Here you will find 7 point defects in crystals that contain nitrogen with their maximum gap near the Fermi level and maximum atomic spin moment, each value calculated using DD-RSH-CAM as implemented in the unnamed code. The crystal structures were relaxed beforehand with r2SCAN, a different method from the one used for the values here.

| crystal | crystal structure | defect | max. gap near the Fermi level (eV) | max. spin moment of an atom (μB) |
|---|---|---|---|---|
| Zn2GaNO2 | Cmc2_1 | Pb-doped, cell of 36 atoms | 1.327 | 0.23 |
| Ge3N4 | P6_3/m | Zn-doped, cell of 42 atoms | 1.335 | 0.67 |
| GaN | wurtzite | Pt-doped, cell of 36 atoms | 2.664 | 1.32 |
| ZnSiN2 | Pna2_1 | In-doped, cell of 32 atoms | 3.519 | 0.38 |
| SrN6 | Fddd | S-doped, cell of 42 atoms | 5.003 | 0.23 |
| AgBC4N4 | P-43m | Zn-doped, cell of 40 atoms | 5.318 | 0.74 |
| BeSiN2 | Pna2_1 | In-doped, cell of 32 atoms | 5.458 | 0.45 |

A similar maximum gap near the Fermi level does not guarantee a similar maximum atomic spin moment. Compare Pb-doped Zn2GaNO2 (1.327 eV, 0.23 μB) with Zn-doped Ge3N4 (1.335 eV, 0.67 μB). In this table the maximum gap near the Fermi level and the maximum atomic spin moment show no clear relation to each other.